### On the maximum atomic spin moment and work function of films with (100) faces

Calculations with PBEsol in VASP 6.6.1 yield the maximum atomic spin moment and work function for 10 films with (100) faces. These values make up the table.

| crystal | crystal structure | film | max. spin moment of an atom (μB) | work function (eV) |
|---|---|---|---|---|
| MnGa2Ni4Re(100) | – | 8 Å, Re at the surface | 3.2 | 5.0 |
| Fe3Co2Ni(100) | Cmmm | 5.7 Å | 2.9 | 4.9 |
| Mn2SiGe(100) | P2_1 | 13.7 Å | 2.8 | 4.4 |
| GdAl3Cu(100) | I4mm | 6.2 Å | 6.8 | 4.1 |
| CaFe2P2(100) | I4/mmm | 7.6 Å | 1.0 | 4.1 |
| CsFe2SiAs(100) | I4mm | 3.7 Å | 2.2 | 4.0 |
| Ti2ZnIn4(100) | – | 10 Å, Zn at the surface | 0.9 | 4.0 |
| CeAgSb2(100) | P4/nmm | 6.5 Å | 0.8 | 4.0 |
| Ti2V2CN(100) | C2/m | 10.2 Å | 0.9 | 3.6 |
| CeZnSbO(100) | P4/nmm | 6.1 Å | 0.8 | 3.0 |

The work function and the maximum atomic spin moment mostly rise together in this table. The tendency does not hold for Fe3Co2Ni(100) and GdAl3Cu(100). Although the work function is larger for Fe3Co2Ni(100), at 4.9 eV compared with 4.1 eV, its maximum atomic spin moment of 2.9 μB is smaller than the 6.8 μB of GdAl3Cu(100).